# Computed density and volume per atom of crystals of three elements

Using PET-MAD-S 1.6 in UPET, we calculated the density and volume per atom of 8 crystals of three elements, which the table below summarizes. The mean atomic mass follows from the formula alone and does not depend on the calculations.

| crystal | density (g/cm³) | volume per atom (Å³) | mean atomic mass (u) |
|---|---|---|---|
| MgZnF4 (P-42_1m) | 4.1 | 11.2 | 27.6 |
| Si3SnC4 (P-43m) | 4.5 | 11.7 | 31.4 |
| K3Na2Cl5 (Immm) | 2.1 | 27.4 | 34.1 |
| ScBiO3 (R3c) | 7.3 | 13.7 | 60.4 |
| Zn4PbS5 (I-4m2) | 4.7 | 22.1 | 62.9 |
| Hf4SiC3 (P6_3/mmc) | 11.5 | 14.0 | 97.3 |
| AgAu3Se2 (R-3m) | 11.4 | 20.9 | 142.8 |
| BaHgTe2 (R-3m) | 6.9 | 35.5 | 148.3 |

BaHgTe2 has the largest volume per atom in the table, and MgZnF4 has the smallest volume per atom. Crystals with a higher mean atomic mass tend to have a larger volume per atom as well. The trend does not hold for Hf4SiC3 and K3Na2Cl5. Although the mean atomic mass of Hf4SiC3 is higher (97.3 u compared with 34.1 u), its volume per atom is smaller, at 14.0 Å³ against 27.4 Å³.